**Crystals of space group P-62m that contain silicon: density of states near the Fermi level and lattice parameter a**

The table lists the density of states near the Fermi level and lattice parameter a of 15 crystals of space group P-62m that contain silicon, as calculated with PBE in VASP 6.6.1.

```
crystal      DOS within 0.2 eV of the Fermi level (states/eV per atom)  a (Å)
VPtSi                                                             0.55   6.28
LiCuSi                                                            0.33   6.08
Pd6Si2Ge                                                          0.24   6.61
Ti6Si2B                                                           0.66   6.79
ScCuSi                                                            0.19   6.42
Pd3Pt3Si2Ge                                                       0.20   6.50
NiPdSi                                                            0.25   6.16
Ta6Si2B                                                           1.00   6.94
PdIrSi                                                            0.65   6.32
Ag6Si2B                                                           0.31   7.58
Ir6Si2Ge                                                          0.88   6.26
NbMnSi                                                            0.70   6.42
NbReSi                                                            0.70   6.87
Co6Si2Ge                                                          0.87   5.86
Au6Si2B                                                           0.28   8.00
```

When the density of states near the Fermi level and the lattice parameter a are compared across the table, no consistent relation is found. The 4 crystals that contain palladium have a mean density of states near the Fermi level of 0.34 states/eV per atom, the others one of 0.59 states/eV per atom. Among the listed crystals, the density of states near the Fermi level is highest for Ta6Si2B, at 1.00 states/eV per atom, and lowest for ScCuSi, at 0.19 states/eV per atom.